In VASP, with r2SCAN, the density of states near the Fermi level and substitution energy were calculated for 9 selenium-doped crystals, and the table reports the results.

\begin{tabular}{lrrrr}
\hline
crystal & crystal structure & defect & DOS within 0.4 eV of the Fermi level (states/eV per atom) & substitution energy (eV) \\
\hline
PdTe2 & CdI2 type & Se-doped, cell of 54 atoms & 0.47 & 0.11 \\
Zr2S & CdI2 type & Se-doped, cell of 27 atoms & 0.42 & 0.99 \\
Ti6CN5 & C2/m & Se-doped, cell of 24 atoms & 0.40 & 5.02 \\
Nb4O5 & P4\_2/nmc & Se-doped, cell of 36 atoms & 0.31 & 5.76 \\
Hf5Te4 & I4/m & Se-doped, cell of 27 atoms & 0.55 & -0.66 \\
Nb3Te & Pm-3n & Se-doped, cell of 32 atoms & 0.49 & 0.18 \\
ZrN & rock salt & Se-doped, cell of 54 atoms & 0.33 & 4.44 \\
Ti2N & I4\_1/amd & Se-doped, cell of 30 atoms & 0.51 & 4.98 \\
Ti2AlN & P6\_3/mmc & Se-doped, cell of 32 atoms & 0.45 & 5.06 \\
\hline
\end{tabular}

Crystals with a higher substitution energy mostly have a lower density of states near the Fermi level. Compare Se-doped Ti2AlN and Se-doped ZrN. Although the substitution energy of Se-doped Ti2AlN is higher (5.06 eV against 4.44 eV), its density of states near the Fermi level (0.45 states/eV per atom) is higher than the 0.33 states/eV per atom of Se-doped ZrN. Also at odds with the tendency are Se-doped Ti2N and Se-doped PdTe2. With 4.98 eV against 0.11 eV, Se-doped Ti2N has the higher substitution energy, while its density of states near the Fermi level is higher (0.51 states/eV per atom compared with 0.47 states/eV per atom for Se-doped PdTe2). Nearly equal in substitution energy, at 5.02 eV and 4.98 eV, Se-doped Ti6CN5 and Se-doped Ti2N still differ clearly in density of states near the Fermi level, at 0.40 states/eV per atom and 0.51 states/eV per atom.

For the defects, which are neutral, the energies assume that atoms are exchanged with the pure elements.